Calculations with VASP at the PBEsol level furnish the outward shift of the neighbours, maximum shift of a host atom and defect formation energy of the 20 point defects in crystals that contain niobium collected in the following table.

| crystal | crystal structure | defect | mean outward shift of neighbours (Å) | max. shift of a host atom (Å) | defect formation energy (eV) |
|---|---|---|---|---|---|
| YNbO4 | P2/c | O vacancy (3-fold site), cell of 23 atoms | -0.144 | 0.212 | 6.4 |
| Sr2TiNbO6 | P4/mmm | O vacancy (next to 1 Nb and 1 Ti), cell of 29 atoms | -0.006 | 0.137 | 6.4 |
| NbFeSb | half-Heusler | Sb vacancy, cell of 23 atoms | 0.001 | 0.023 | 6.1 |
| HfTa2NbC4 | P2/m | Ta vacancy (site 2 of 2), cell of 31 atoms | 0.041 | 0.085 | 5.8 |
| NbSeS | – | Nb vacancy, sheet, cell of 35 atoms | 0.059 | 0.100 | 5.6 |
| NbCu3Se2S2 | Cmm2 | Nb vacancy, cell of 31 atoms | -0.134 | 0.221 | 5.5 |
| NbSi2 | P6_222 | Si-on-Nb antisite, cell of 27 atoms | 0.015 | 0.288 | 5.2 |
| Ba2NbSnO6 | P4/mmm | Ba vacancy, cell of 29 atoms | 0.076 | 0.140 | 2.9 |
| TaNbCo6 | P-6m2 | Co vacancy (site 1 of 2), cell of 23 atoms | -0.013 | 0.091 | 2.1 |
| TiTa3Nb2N6 | Amm2 | Ta vacancy (site 3 of 3), cell of 23 atoms | 0.073 | 0.087 | 1.9 |
| NbSi3C4 | R3m | Nb-on-Si antisite (site 1 of 3), cell of 32 atoms | 0.127 | 0.205 | 1.8 |
| Ti2TaNbB8 | Pmmm | B vacancy (site 1 of 2), cell of 23 atoms | -0.004 | 0.040 | 1.5 |
| TiNbSi4 | Amm2 | Nb-on-Si antisite (site 4 of 4), cell of 30 atoms | 0.072 | 0.165 | 1.5 |
| Nb2AlCu | Pmmm | Nb-on-Cu antisite, cell of 32 atoms | 0.025 | 0.060 | 0.3 |
| TaNbRu6 | P4/mmm | Nb-on-Ta antisite, cell of 32 atoms | 0.000 | 0.001 | 0.2 |
| Hf2TaNbN4 | P3m1 | Ta-on-Nb antisite, cell of 32 atoms | -0.014 | 0.016 | 0.1 |
| NbVC | P3m1 | V-on-Nb antisite, cell of 27 atoms | -0.030 | 0.032 | 0.1 |
| TaNbC2 | R-3m | Nb-on-Ta antisite, cell of 28 atoms | 0.016 | 0.017 | 0.0 |
| Zr2HfNb3N6 | Amm2 | Hf-on-Nb antisite (site 1 of 3), cell of 24 atoms | 0.020 | 0.022 | -1.2 |
| Nb2CN | Imm2 | N-on-C antisite, cell of 32 atoms | 0.000 | 0.011 | -2.3 |

The maximum shift of a host atom does not appear to follow the outward shift of the neighbours in any consistent way here. Averaged over the 3 crystals that contain silicon, the outward shift of the neighbours is 0.071 Å, compared with -0.002 Å for the others. The outward shift of the neighbours ranges from -0.144 Å for the O vacancy in YNbO4 to 0.127 Å for the Nb-on-Si antisite in NbSi3C4. All defects considered are neutral. Their energies are taken with respect to exchange of atoms with the pure elements.